Collected below are 14 crystals of three elements and their shear modulus and elastic constant C12, each value the result of a MACE-MPA-0 calculation in MACE.

```
crystal   structure  shear modulus (GPa)  C12 (GPa)
FePdIr6      P4/mmm                  166      239.6
SnPb3C4        P3m1                   42       71.6
V6PdPt         Pm-3                   75      122.3
Ga4InN5        R-3m                  102      131.4
WMoN2            R3                  224      331.8
LaTlS2         R-3m                   20       24.4
NiSn3P4       I-42m                   15       59.4
PtRh5B6         R32                   96      274.9
Al2BN3         P3m1                   96      199.2
PbGeO3          R32                   36      111.3
SrCeH6         R-3m                   50       26.2
Hf3Ta5C8       R-3m                  228      188.7
TiTaIr2      P4/mmm                   93      171.5
Co7Pd6Pt     P4/mmm                   91       72.0
```

Hf3Ta5C8 tops the list for shear modulus with 228 GPa, while NiSn3P4 comes last with 15 GPa. By and large, the higher the elastic constant C12, the higher the shear modulus. The tendency has exceptions, among them PtRh5B6 and Hf3Ta5C8. Although the elastic constant C12 of PtRh5B6 is higher, at 274.9 GPa against 188.7 GPa, its shear modulus is lower: 96 GPa against 228 GPa.